### Mean nearest-neighbour distance, minimum direct gap and electron affinity in films that contain tin

Listed below are 10 films that contain tin with their mean nearest-neighbour distance, minimum direct gap and electron affinity, as computed with PBEsol in VASP.

```
crystal	crystal structure	film	mean nearest-neighbour distance (Å)	minimum direct gap (eV)	electron affinity (eV)
GeSnO4(001)	I4_1/a	10.7 Å	1.86	1.34	6.59
HfZn2SnO6(010)	P2_1/c	8.0 Å	1.96	1.99	4.56
MgCdSnO4(010)	–	10 Å, Mg at the surface	2.05	1.35	5.22
MgSnCS(11-20)	R3m	3.8 Å	2.13	0.98	4.40
BaSrSnO4(001)	–	13 Å, Sr at the surface	2.23	2.63	1.97
Sc2Ni2SnTe(11-20)	R3m	4.3 Å	2.42	0.27	3.59
MgSnAs2(110)	I-42d	6.5 Å	2.58	0.55	4.69
Sn2Pb3Se4S(11-20)	R3m	4.2 Å	2.73	1.30	3.39
Sn2Pb3Te3Se2(010)	Imm2	12.5 Å	2.94	0.55	3.64
SnPb2Te2Se(10-10)	P-3m1	15.4 Å	2.99	0.42	3.96
```

The minimum direct gap ranges from 0.27 eV for Sc2Ni2SnTe(11-20) to 2.63 eV for BaSrSnO4(001). In general, the minimum direct gap is smaller where the mean nearest-neighbour distance is larger. BaSrSnO4(001) departs from this tendency: its mean nearest-neighbour distance is larger than that of GeSnO4(001) (2.23 Å against 1.86 Å), yet its minimum direct gap is larger (2.63 eV against 1.34 eV). Sn2Pb3Te3Se2(010) and Sc2Ni2SnTe(11-20) also run counter to the tendency. Although Sn2Pb3Te3Se2(010) has the larger mean nearest-neighbour distance, at 2.94 Å compared with 2.42 Å, its minimum direct gap of 0.55 eV is larger than the 0.27 eV of Sc2Ni2SnTe(11-20).